The following table gives calculated formation energy and mean nearest-neighbour distance for 13 crystals of space group P2_1. The calculations used r2SCAN as implemented in VASP 6.6.1.

```json
[
  {"crystal": "NaAgGeS3", "formation energy (eV/atom)": -0.6411, "mean nearest-neighbour distance (Å)": 2.34},
  {"crystal": "SiGeSn2O8", "formation energy (eV/atom)": -2.0635, "mean nearest-neighbour distance (Å)": 1.87},
  {"crystal": "CrWO6", "formation energy (eV/atom)": -1.8359, "mean nearest-neighbour distance (Å)": 1.71},
  {"crystal": "Ru2SiGe", "formation energy (eV/atom)": -0.4484, "mean nearest-neighbour distance (Å)": 2.41},
  {"crystal": "Co4Si3Ge", "formation energy (eV/atom)": -0.3205, "mean nearest-neighbour distance (Å)": 2.27},
  {"crystal": "SiCO4", "formation energy (eV/atom)": -1.9515, "mean nearest-neighbour distance (Å)": 1.41},
  {"crystal": "CoPtSi2", "formation energy (eV/atom)": -0.3476, "mean nearest-neighbour distance (Å)": 2.34},
  {"crystal": "HfWO4", "formation energy (eV/atom)": -2.7849, "mean nearest-neighbour distance (Å)": 2.06},
  {"crystal": "PdRuSi2", "formation energy (eV/atom)": -0.5456, "mean nearest-neighbour distance (Å)": 2.46},
  {"crystal": "IrMoGe2", "formation energy (eV/atom)": -0.1410, "mean nearest-neighbour distance (Å)": 2.47},
  {"crystal": "CrMoSi2", "formation energy (eV/atom)": -0.1736, "mean nearest-neighbour distance (Å)": 2.36},
  {"crystal": "NiRuSi2", "formation energy (eV/atom)": -0.5909, "mean nearest-neighbour distance (Å)": 2.36},
  {"crystal": "SiGeO4", "formation energy (eV/atom)": -2.3858, "mean nearest-neighbour distance (Å)": 1.63}
]
```

Crystals with a larger mean nearest-neighbour distance generally have a higher formation energy as well. One departure from the trend concerns NiRuSi2 and Co4Si3Ge. The mean nearest-neighbour distance is 2.36 Å for NiRuSi2 and 2.27 Å for Co4Si3Ge, while the formation energy is -0.5909 eV/atom and -0.3205 eV/atom respectively, so the formation energy of NiRuSi2 is lower.